# Table of minimum optical phonon frequency, maximum zone-centre phonon frequency without LO shift and mean nearest-neighbour distance for crystals that contain magnesium

Here are 20 crystals that contain magnesium. For each I give the minimum optical phonon frequency, maximum zone-centre phonon frequency without LO shift and mean nearest-neighbour distance as I calculated them at the PET-MAD-S 1.6 level with UPET 0.3.1.

```
crystal,structure,min. optical phonon at Γ (cm⁻¹),"max. phonon at Γ, no LO shift (cm⁻¹)",mean nearest-neighbour distance (Å)
MgZrN2,Ima2,-177,793.2,2.0323
Li2Mg2CS,P4mm,-145,529.7,2.1898
LiMgF3,Cmcm,-124,539.4,1.9685
Ba2MgWS6,Fm-3m,-53,460.3,2.6007
MgZn5Sn2Te8,P3m1,-52,262.1,2.7049
Mg2AlTlCl8,Cmmm,-44,510.6,2.3721
MgHg4Se5,I-4m2,19,284.7,2.6511
Mg2Cd2HgSe5,R3m,22,313.3,2.6161
MgZnHgTe3,P3m1,24,273.1,2.7348
Mg5Cd3S8,P3m1,25,404.0,2.4711
Mg2HgTe2S,P3m1,27,295.8,2.6732
MgHgSe2,P3m1,41,271.7,2.6137
Mg5TeSe4,I-4m2,49,325.8,2.6059
MgZnS2,P3m1,79,362.1,2.3666
Mg2PBr,P3m1,79,333.2,2.5669
MgAuF3,cubic perovskite,91,524.5,2.1319
MgSnTeC,R3m,95,631.2,2.3244
LiMgHg,half-Heusler,124,378.2,2.7298
MgNi3C,Pm-3m,160,600.5,2.0492
MgAl3B8,Pmmm,231,885.9,1.9363
```

- Where the maximum zone-centre phonon frequency without LO shift is higher, the mean nearest-neighbour distance is mostly smaller.
- Compare LiMgHg with MgHgSe2. The maximum zone-centre phonon frequency without LO shift of LiMgHg is 378.2 cm⁻¹, that of MgHgSe2 271.7 cm⁻¹, but the mean nearest-neighbour distance of LiMgHg, 2.7298 Å, is larger than that of MgHgSe2, 2.6137 Å.
- I get the largest mean nearest-neighbour distance for MgZnHgTe3 (2.7348 Å) and the smallest mean nearest-neighbour distance for MgAl3B8 (1.9363 Å).

The negative numbers among the phonon frequencies are imaginary frequencies, following the usual convention. Where they appear, the structure isn't stable in this form.